The band gap and formation energy shown here were calculated for 12 crystals that contain chlorine with Quantum ESPRESSO 7.5 at the PBEsol level. Mean atomic mass follows from the formula alone and is not a result of the calculations.

```
crystal	structure	mean atomic mass (u)	band gap (eV)	formation energy (eV/atom)
Cu2HgCl4	I-42m	67	0.000	-0.5162
RbNbNCl	P-6m2	57	0.000	-0.5392
Na3As2PCl2	Fmm2	40	0.000	-0.6952
Tl2BrCl	Imma	131	1.812	-0.9296
KAuCl4	P2_1/c	63	1.338	-0.9752
ZnTl3Cl5	I4/mcm	95	3.076	-1.0714
Sr2Cu3Cl2O4	I4/mmm	46	0.000	-1.5677
Cs4VGaCl12	R-3m	60	0.000	-1.5820
BaHCl	P6_3/mmc	58	2.913	-1.6013
Cs3ZnCl5	I4/mcm	71	4.380	-1.8233
K3Na2Cl5	Immm	34	4.949	-1.9210
Y3BiCl12	Im-3m	56	3.673	-1.9521
```

For most crystals, the higher the formation energy, the smaller the band gap. Compare Tl2BrCl and Cs4VGaCl12. With -0.9296 eV/atom, the formation energy of Tl2BrCl is higher than the -1.5820 eV/atom of Cs4VGaCl12, yet its band gap, 1.812 eV, is larger than 0.000 eV. Cs4VGaCl12 and BaHCl have nearly the same formation energy (-1.5820 eV/atom and -1.6013 eV/atom) but clearly different band gaps (0.000 eV and 2.913 eV).